We start from 15 crystals that contain lead. For each of them the table gives the minimum optical phonon frequency, mean nearest-neighbour distance and maximum zone-centre phonon frequency without LO shift, calculated at the LDA level with CP2K.

| crystal | structure | min. optical phonon at Γ (cm⁻¹) | mean nearest-neighbour distance (Å) | max. phonon at Γ, no LO shift (cm⁻¹) |
|---|---|---|---|---|
| Si7Pb | Amm2 | 49 | 2.36 | 496.2 |
| ZnPb2SeS2 | P3m1 | 43 | 2.68 | 245.7 |
| SnPbSe2 | R-3m | 28 | 2.96 | 145.4 |
| SnPbTeSe | R3m | 27 | 3.01 | 128.5 |
| SnPb2TeS2 | Immm | -50 | 2.91 | 196.1 |
| RbPbBr3 | cubic perovskite | -35 | 3.11 | 115.0 |
| Pb2SeS | P3m1 | 16 | 2.87 | 161.2 |
| Co2Sn3Pb | Fmm2 | 91 | 2.69 | 214.1 |
| CdPb2Te2S | P-3m1 | 50 | 2.95 | 189.6 |
| SnPbO3 | P4mm | -77 | 2.10 | 644.8 |
| Sc2SnPbO6 | R-3 | 64 | 2.07 | 679.9 |
| ZnPbTe2 | P-4m2 | 29 | 2.74 | 167.1 |
| Pb2SeS | Pmmn | 13 | 2.92 | 192.9 |
| SnPb2SeS2 | Imm2 | -67 | 2.88 | 207.4 |
| GePb2Se3 | P-3m1 | -32 | 2.89 | 171.7 |

The mean nearest-neighbour distance ranges from 2.07 Å for Sc2SnPbO6 to 3.11 Å for RbPbBr3. Crystals with a higher maximum zone-centre phonon frequency without LO shift mostly have a smaller mean nearest-neighbour distance, although this is a tendency rather than a strict rule. A counterexample is found in SnPb2TeS2 and ZnPbTe2: 196.1 cm⁻¹ against 167.1 cm⁻¹ in maximum zone-centre phonon frequency without LO shift, so SnPb2TeS2 has the higher maximum zone-centre phonon frequency without LO shift, but 2.91 Å against 2.74 Å in mean nearest-neighbour distance, so its mean nearest-neighbour distance is larger. Look for negative entries in the phonon table. By convention these are imaginary frequencies, and an imaginary frequency tells us that the structure is not stable as given.